Below are the maximum shift of a host atom and outward shift of the neighbours of 16 point defects in crystals that contain germanium, each obtained from a PBEsol calculation in the unnamed plane-wave code.

```
crystal      crystal structure                                                       defect  max. shift of a host atom (Å)  mean outward shift of neighbours (Å)
CsGeBr3                    R3m                                 Br vacancy, cell of 34 atoms                           0.25                                 0.015
Si5GeN8                   R-3m                   N vacancy (next to 4 Si), cell of 27 atoms                           0.05                                 0.030
Ge2SeS                       –                          Se vacancy, sheet, cell of 31 atoms                           0.62                                -0.416
Si3GeO8                   Immm            Ge-on-Si antisite (site 2 of 2), cell of 48 atoms                           0.08                                 0.071
Ti4Si3Ge                  P2/m            Ti-on-Si antisite (site 2 of 3), cell of 32 atoms                           0.17                                -0.003
Ni7PdSi4Ge4                 Pm  Pd-on-Ge antisite (next to 6 Ni and 2 Si), cell of 32 atoms                           0.22                                 0.072
Si2GeC                    P3m1            Ge-on-Si antisite (4-fold site), cell of 36 atoms                           0.07                                 0.047
SiGeSn                    P3m1  Ge-on-Si antisite (next to 3 Ge and 1 Sn), cell of 24 atoms                           0.04                                 0.036
SiGeSn2O8                 Cmm2                          Si-on-Ge antisite, cell of 48 atoms                           0.09                                -0.079
Ge3Sn                   Pmn2_1                   Ge vacancy (site 5 of 6), cell of 31 atoms                           0.50                                -0.379
Si11Ge3                     Cm                 Si vacancy (site 10 of 11), cell of 55 atoms                           0.49                                -0.333
GeSn4Te5                  R-3m            Sn-on-Te antisite (site 3 of 3), cell of 30 atoms                           0.16                                -0.132
SiGeO4                    Cmmm                          Ge-on-Si antisite, cell of 24 atoms                           0.08                                 0.068
LaNi2Ge2                I4/mmm                                 Ni vacancy, cell of 24 atoms                           0.11                                -0.069
Sr2LiGe3                  Pnnm                  Sr vacancy (11-fold site), cell of 47 atoms                           0.16                                -0.070
Si2Ge                     C2/m                   Si vacancy (site 3 of 4), cell of 71 atoms                           2.13                                -0.541
```

For the Si vacancy in Si2Ge the maximum shift of a host atom is 2.13 Å, the largest maximum shift of a host atom listed. For the Ge-on-Si antisite in SiGeSn it is 0.04 Å, the smallest maximum shift of a host atom listed. Where the maximum shift of a host atom is larger, the outward shift of the neighbours is usually smaller. The Pd-on-Ge antisite in Ni7PdSi4Ge4 runs against this: its maximum shift of a host atom is larger than that of the N vacancy in Si5GeN8 (0.22 Å against 0.05 Å), yet its outward shift of the neighbours is larger (0.072 Å against 0.030 Å).